For 9 crystals that contain copper, we calculated the densities of states near the Fermi level with r2SCAN in GPAW, and the results are listed in the table. The structures used here had already been relaxed with another method, PBE. Do not confuse the mean atomic mass with the calculated values. It is taken from the formula.

| crystal | mean atomic mass (u) | DOS within 0.2 eV of the Fermi level (states/eV per atom) |
|---|---|---|
| Al2CoCu (Cmme) | 44.1 | 0.104 |
| Al4NiCu2Ag (Pmmm) | 50.2 | 0.198 |
| Al4CuIr (I422) | 60.6 | 0.344 |
| Al4CuPt (I422) | 61.1 | 0.369 |
| Al2Ni2CuPt (P4mm) | 71.7 | 0.430 |
| Cu3AsSe4 (I-42m) | 72.7 | 0.342 |
| BaCu2As2 (I4/mmm) | 82.9 | 0.440 |
| CoCuSn2 (Pmn2_1) | 90.0 | 0.447 |
| CuPt3 (Cu3Au type) | 162.2 | 0.817 |

You will see that mean atomic mass and density of states near the Fermi level tend to rise together: where the mean atomic mass is higher, the density of states near the Fermi level is mostly higher as well. Cu3AsSe4 and Al4CuPt run against this: Cu3AsSe4 has the higher mean atomic mass (72.7 u against 61.1 u), yet its density of states near the Fermi level is lower (0.342 states/eV per atom against 0.369 states/eV per atom). Among the crystals that contain platinum, of which there are 3, the density of states near the Fermi level averages 0.539 states/eV per atom. The rest of the table averages 0.312 states/eV per atom.